Using the unnamed code with r2SCAN, we computed the density of states near the Fermi level, phonon-limited resistivity at 300 K, product of resistivity and mean free path and volume per atom of 10 crystals that contain silver, and the table reports the results.

<table>
<tr><th>crystal</th><th>structure</th><th>DOS within 0.2 eV of the Fermi level (states/eV per atom)</th><th>resistivity from phonons at 300 K (μΩ cm)</th><th>resistivity × mean free path (×10⁻¹⁶ Ω m²)</th><th>volume per atom (Å³)</th></tr>
<tr><td>SrCuAgGe2</td><td>I-4m2</td><td>0.306</td><td>12.68</td><td>14.195</td><td>20.020</td></tr>
<tr><td>InAg5</td><td>R32</td><td>0.250</td><td>4.91</td><td>11.969</td><td>17.944</td></tr>
<tr><td>MgAgSn</td><td>half-Heusler</td><td>0.346</td><td>7.71</td><td>11.949</td><td>22.671</td></tr>
<tr><td>AgPtMo2</td><td>Pmm2</td><td>0.536</td><td>22.35</td><td>11.792</td><td>15.553</td></tr>
<tr><td>In2Ag</td><td>P4/mmm</td><td>0.314</td><td>10.85</td><td>11.697</td><td>22.931</td></tr>
<tr><td>TiCu4Ag</td><td>F-43m</td><td>0.656</td><td>55.19</td><td>10.441</td><td>13.158</td></tr>
<tr><td>Al2NiAg</td><td>Heusler</td><td>0.220</td><td>6.97</td><td>10.410</td><td>13.832</td></tr>
<tr><td>Al2Cu3Ag</td><td>P3m1</td><td>0.295</td><td>6.48</td><td>9.496</td><td>13.752</td></tr>
<tr><td>CuAg3</td><td>Cu3Au type</td><td>0.258</td><td>2.51</td><td>8.645</td><td>15.886</td></tr>
<tr><td>Al2CoAg</td><td>Heusler</td><td>0.555</td><td>14.99</td><td>8.422</td><td>13.593</td></tr>
</table>

In general, the phonon-limited resistivity at 300 K is higher where the density of states near the Fermi level is higher, with some exceptions. An example that departs from the trend is MgAgSn. Its density of states near the Fermi level of 0.346 states/eV per atom lies above the 0.306 states/eV per atom of SrCuAgGe2, yet its phonon-limited resistivity at 300 K is lower: 7.71 μΩ cm against 12.68 μΩ cm. The values of the density of states near the Fermi level span a range between Al2NiAg, at 0.220 states/eV per atom, and TiCu4Ag, at 0.656 states/eV per atom.